**Table of density and volume per atom for crystals that contain gallium**

For 7 crystals that contain gallium, the table gives the density and volume per atom as calculated in VASP at the BEEF-vdW level. The column for mean atomic mass comes from the formula, not from the calculations.

| crystal | mean atomic mass (u) | density (g/cm³) | volume per atom (Å³) |
|---|---|---|---|
| GaSb (zinc blende) | 95.74 | 5.2 | 30.65 |
| GaAgSe2 (I-42d) | 83.88 | 5.3 | 26.44 |
| GaAs (wurtzite) | 72.32 | 5.0 | 24.17 |
| GaAs (zinc blende) | 72.32 | 5.0 | 24.14 |
| Nb2GaC (P6_3/mmc) | 66.89 | 7.6 | 14.63 |
| GaP (zinc blende) | 50.35 | 4.0 | 21.02 |
| GaF (zinc blende) | 44.36 | 3.1 | 24.14 |

The volume per atom ranges from 14.63 Å³ for Nb2GaC to 30.65 Å³ for GaSb. There is a tendency for the volume per atom to be larger when the mean atomic mass is higher. Nb2GaC and GaF go against this tendency. Nb2GaC has the higher mean atomic mass (66.89 u against 44.36 u), yet its volume per atom is smaller: 14.63 Å³ against 24.14 Å³.